The table below gives the volume per atom, density and minimum optical phonon frequency of 9 crystals of three elements. All values come from PBE+D3(BJ) calculations carried out in GPAW 26.7.0.

```
crystal         structure  volume per atom (Å³)  density (g/cm³)  min. optical phonon at Γ (cm⁻¹)
InBN2               P-4m2                  9.96             6.40                           243.56
CaSnO2               P4mm                 17.09             4.63                           162.57
Sn2CO2              I-4m2                 14.48             6.45                            91.40
TiBrN                Pmmn                 18.07             4.34                            69.99
Cu4HN               P-43m                 10.80             6.90                            64.93
GePbP2               P3m1                 26.91             5.27                            44.27
CsHgCl3  cubic perovskite                 30.29             4.82                            36.28
Cd2TeSe             P-4m2                 31.27             5.73                            32.75
As2Te2S               R3m                 23.94             6.06                           -47.35
```

The minimum optical phonon frequency and the volume per atom largely run against each other: where the minimum optical phonon frequency is higher, the volume per atom is usually smaller. One exception concerns CaSnO2 and Cu4HN: CaSnO2 has the higher minimum optical phonon frequency, 162.57 cm⁻¹ compared with 64.93 cm⁻¹, but its volume per atom, 17.09 Å³, is larger than the 10.80 Å³ of Cu4HN.

The tendency fails again for CsHgCl3 and As2Te2S. CsHgCl3 has the higher minimum optical phonon frequency, 36.28 cm⁻¹ against -47.35 cm⁻¹, while its volume per atom of 30.29 Å³ remains larger than the 23.94 Å³ we find for As2Te2S. Among these crystals, InBN2 has the highest minimum optical phonon frequency, 243.56 cm⁻¹, and As2Te2S the lowest, -47.35 cm⁻¹. Whenever a phonon frequency in the table is negative, it represents an imaginary frequency, and the structure in question is not stable in this form.